**Effective hole mass, band gap and effective electron mass for a set of crystals that contain sulfur**

This table contains effective hole mass, band gap and effective electron mass of 11 crystals that contain sulfur. The values come from GLLB-SC calculations run in GPAW. The crystal structures were relaxed with PBEsol beforehand. Mean atomic mass is given for reference and is fixed by the formula of each crystal. The results do not address whether each crystal can be made. Not all of them have been made, and some exist only on paper.

```
crystal            hole mass (mₑ)  band gap (eV)  electron mass (mₑ)  mean atomic mass (u)
Cd2HgSeS2 (I-4m2)             0.2          1.181                0.10                  94.8
Zn3HgSe2S2 (Amm2)             0.3          1.726                0.12                  77.3
Cd4TeSeS2 (I-42m)             0.3          1.599                0.12                  90.0
ZnIn2S4 (spinel)              1.0          2.640                0.16                  60.5
Zn2Cd4SeS5 (P3m1)             0.5          1.755                0.16                  68.3
CdZnS2 (P-4m2)                0.4          2.809                0.19                  60.5
Pb3Te2S (I4/mmm)              0.2          0.715                0.19                 151.5
Zn2BeS3 (P3m1)                0.5          4.601                0.25                  39.3
Be2HgS3 (P3m1)                0.7          2.239                0.30                  52.5
ZrSnS4 (Imma)                 0.7          1.291                0.34                  56.4
BaCa2S3 (P-3m1)               0.6          4.049                0.46                  52.3
```

- Of the crystals listed, 4 contain selenium. Their mean effective hole mass is 0.3 mₑ, against 0.6 mₑ for the others.
- The data show a tendency for effective hole mass to decrease as mean atomic mass increases: entries with a higher mean atomic mass mostly have a smaller effective hole mass.
- ZnIn2S4 and Zn2BeS3 do not follow this tendency. ZnIn2S4 has the higher mean atomic mass (60.5 u against 39.3 u), but its effective hole mass is larger (1.0 mₑ against 0.5 mₑ).